# Data set of sheets that contain tantalum: work function and density of states near the Fermi level

This table lists the work function and density of states near the Fermi level of 10 sheets that contain tantalum. All values were calculated with PBE in GPAW. All crystal structures were first relaxed with PBE+D3(BJ), and the calculations were then done on those structures.

| crystal | form | work function (eV) | DOS within 0.2 eV of the Fermi level (states/eV per atom) |
|---|---|---|---|
| TaSnSe4 | single layer | 5.31 | 0.419 |
| TaSnSeS3 | 2 layers | 5.42 | 0.389 |
| TaWSe4 | single layer | 5.28 | 0.561 |
| ZrTaS4 | 2 layers | 5.28 | 0.355 |
| TaNbS4 | 2 layers | 6.08 | 0.736 |
| TaSn2SeS5 | 2 layers | 5.71 | 0.197 |
| TaNbPdSe6 | single layer | 5.15 | 0.173 |
| TaNbPdS6 | single layer | 5.60 | 0.161 |
| TaS2 | 2 layers | 5.13 | 0.486 |
| Hf3TaSe7S | 2 layers | 4.99 | 0.318 |

The highest density of states near the Fermi level here is that of TaNbS4, 0.736 states/eV per atom, and the lowest is that of TaNbPdS6, 0.161 states/eV per atom. The work function and the density of states near the Fermi level do not follow each other in any clear way here. Compare TaNbPdSe6 and TaS2. Their work functions, 5.15 eV and 5.13 eV, are close, while their densities of states near the Fermi level are not: 0.173 states/eV per atom for TaNbPdSe6, 0.486 states/eV per atom for TaS2.